**A table of lattice parameter a and band gap for crystals of space group P-43m that contain nitrogen**

The following table gives calculated values for the lattice parameter a and band gap of 8 crystals of space group P-43m that contain nitrogen. The calculations were carried out in the unnamed code with r2SCAN.

| crystal | a (Å) | band gap (eV) |
|---|---|---|
| Y3GaN4 | 5.08 | 0.8 |
| Sc3InN4 | 4.90 | 2.7 |
| Sc3GaN4 | 4.78 | 2.4 |
| Sc3AlN4 | 4.75 | 2.9 |
| ZnGa3N4 | 4.51 | 0.0 |
| Ga3AlN4 | 4.47 | 2.8 |
| ScB3N4 | 3.97 | 3.3 |
| AlB3N4 | 3.82 | 4.2 |

The lattice parameter a ranges from 3.82 Å for AlB3N4 to 5.08 Å for Y3GaN4. Broadly speaking, the band gap decreases as the lattice parameter a increases in this set, so that a larger lattice parameter a generally means a smaller band gap. The trend does not hold for Sc3InN4 and ZnGa3N4. Although the lattice parameter a of Sc3InN4 is larger (4.90 Å compared with 4.51 Å), its band gap of 2.7 eV is larger than the 0.0 eV of ZnGa3N4.